**Crystals of space group Pm: calculated maximum zone-centre phonon frequency without LO shift, minimum optical phonon frequency and shear modulus**

The following table reports calculated values of the maximum zone-centre phonon frequency without LO shift, minimum optical phonon frequency and shear modulus for 10 crystals of space group Pm, obtained at the PET-OMat-S level in UPET 0.3.1.

```
crystal       max. phonon at Γ, no LO shift (cm⁻¹)  min. optical phonon at Γ (cm⁻¹)  shear modulus (GPa)
CoNi7Si3Ge                                     386                            103.9                66.37
V3Co3Si2GeSn                                   441                             89.2                58.37
Al2NiCu4Ag                                     297                             81.6                41.62
Al6Ni4CuPt                                     367                             75.5                59.73
Ni4PdPt3Si8                                    445                             66.4                61.23
Al6As5P                                        406                             65.5                40.35
Pd7IrSi6Ge2                                    373                             61.4                54.83
Ga4Sb2AsP                                      314                             31.0                32.03
In3BAs4                                        556                             29.9                26.89
In3BSb4                                        495                             23.7                22.06
```

On the whole, the minimum optical phonon frequency and the shear modulus rise together: where the minimum optical phonon frequency is higher, the shear modulus is usually higher too. One pair that goes against it is V3Co3Si2GeSn and Ni4PdPt3Si8. Although V3Co3Si2GeSn has the higher minimum optical phonon frequency, 89.2 cm⁻¹ compared with 66.4 cm⁻¹, its shear modulus of 58.37 GPa is lower than the 61.23 GPa of Ni4PdPt3Si8. Although the minimum optical phonon frequencies of Ni4PdPt3Si8 (66.4 cm⁻¹) and Al6As5P (65.5 cm⁻¹) are almost equal, their shear moduli differ markedly, at 61.23 GPa and 40.35 GPa. The highest minimum optical phonon frequency in the set belongs to CoNi7Si3Ge (103.9 cm⁻¹), and the lowest to In3BSb4 (23.7 cm⁻¹). For the 4 crystals that contain nickel, the mean minimum optical phonon frequency comes to 81.8 cm⁻¹, and for the remaining crystals to 50.1 cm⁻¹. Calculations such as these say nothing about whether all of the crystals can be made, and some remain purely hypothetical.